### Results for crystals of four elements: electron mean free path at 300 K and elastic constant C13

Below are the electron mean free path at 300 K and elastic constant C13 of 8 crystals of four elements, all calculated with r2SCAN using the unnamed code.

```
crystal    structure  electron mean free path at 300 K (nm)  C13 (GPa)
Ti2NbCN2        P3m1                                   2.90      181.2
Ta2NbCN2       P-6m2                                   6.68      127.9
ZrHf2TiN4      I-4m2                                   3.09      119.7
HfTiCN        P4/mmm                                   6.88      112.2
TiNbAlC        P-6m2                                   9.93       94.4
HfTiCO        P4/mmm                                   3.83       87.1
ZrHfSiB       P4/mmm                                  11.08       43.3
ZrHfSiGe      P4/mmm                                  13.29       42.5
```

At the top of the electron mean free path at 300 K range is ZrHfSiGe with 13.29 nm, and at the bottom is Ti2NbCN2 with 2.90 nm. Crystals with a longer electron mean free path at 300 K mostly have a lower elastic constant C13. The tendency does not hold for HfTiCN and HfTiCO. With 6.88 nm against 3.83 nm, HfTiCN has the longer electron mean free path at 300 K, but its elastic constant C13, 112.2 GPa, is higher than that of HfTiCO, 87.1 GPa.